Using EAM in LAMMPS, we obtained the maximum zone-centre phonon frequency without LO shift, elastic constant C12 and lattice parameter a of 6 crystals with the half-Heusler structure. The table shows them. The mean atomic mass follows directly from the composition. It is not computed.

```
crystal  max. phonon at Γ, no LO shift (cm⁻¹)  C12 (GPa)  a (Å)  mean atomic mass (u)
AlCuAg                                 227.70       86.0  5.940                 66.13
AlCoPt                                 269.11      152.0  5.705                 93.67
CuAgPt                                 229.38      103.1  5.760                122.17
NiCuPt                                 258.42      144.6  5.480                105.77
AlCoAg                                 238.74       99.2  5.945                 64.59
AlCuPt                                 277.58      117.6  5.688                 95.20
```

AlCuPt has the highest maximum zone-centre phonon frequency without LO shift, 277.58 cm⁻¹. AlCuAg has the lowest maximum zone-centre phonon frequency without LO shift, 227.70 cm⁻¹. The maximum zone-centre phonon frequency without LO shift largely follows the elastic constant C12. Crystals with a higher elastic constant C12 mostly show a higher maximum zone-centre phonon frequency without LO shift. An exception is AlCoPt. Its elastic constant C12 of 152.0 GPa is higher than the 117.6 GPa of AlCuPt. Its maximum zone-centre phonon frequency without LO shift of 269.11 cm⁻¹ is lower than the 277.58 cm⁻¹ of AlCuPt. On average, the maximum zone-centre phonon frequency without LO shift is 231.94 cm⁻¹ for the 3 crystals that contain silver. For the rest, it is 268.37 cm⁻¹.